Below are the density of states near the Fermi level, change in volume per atom and distance to the site's neighbours of 8 point defects in crystals that contain zirconium, obtained from PBE+D3(BJ) calculations in VASP 6.6.1.

| crystal | crystal structure | defect | DOS within 0.4 eV of the Fermi level (states/eV per atom) | change in volume (%) | mean distance to neighbours (Å) |
|---|---|---|---|---|---|
| Zr2Te3Se | P3m1 | 12.5% Nb | 0.5 | -2.16 | 2.82 |
| ZrTeSe | P-3m1 | N-doped, cell of 24 atoms | 0.3 | -1.63 | 2.07 |
| ZrBr3 | P6_3/mcm | 25% Ti | 0.3 | -1.40 | 2.62 |
| Zr2Te2SeS | P3m1 | Br-doped, cell of 24 atoms | 0.5 | -0.70 | 2.82 |
| ZrHfTeS3 | P3m1 | 3.7% As | 0.2 | -0.19 | 2.64 |
| Zr2Pt3Se8S2 | P-3m1 | Cl-doped, cell of 45 atoms | 0.2 | 0.54 | 2.72 |
| ZrHfTiSe6 | P3m1 | Sb-doped, cell of 36 atoms | 0.3 | 1.37 | 2.73 |
| ZrSnSe2S2 | P2/m | 25% Cl, +3% biaxial strain in the (100) plane | 0.2 | 2.24 | 2.79 |

The change in volume per atom ranges from -2.16 % for Zr2Te3Se with 12.5% Nb to 2.24 % for ZrSnSe2S2 with 25% Cl. The change in volume per atom broadly decreases as the density of states near the Fermi level increases across the table. Compared with N-doped ZrTeSe, Br-doped Zr2Te2SeS has a higher density of states near the Fermi level (0.5 states/eV per atom against 0.3 states/eV per atom) but a larger change in volume per atom (-0.70 % against -1.63 %), contrary to the trend.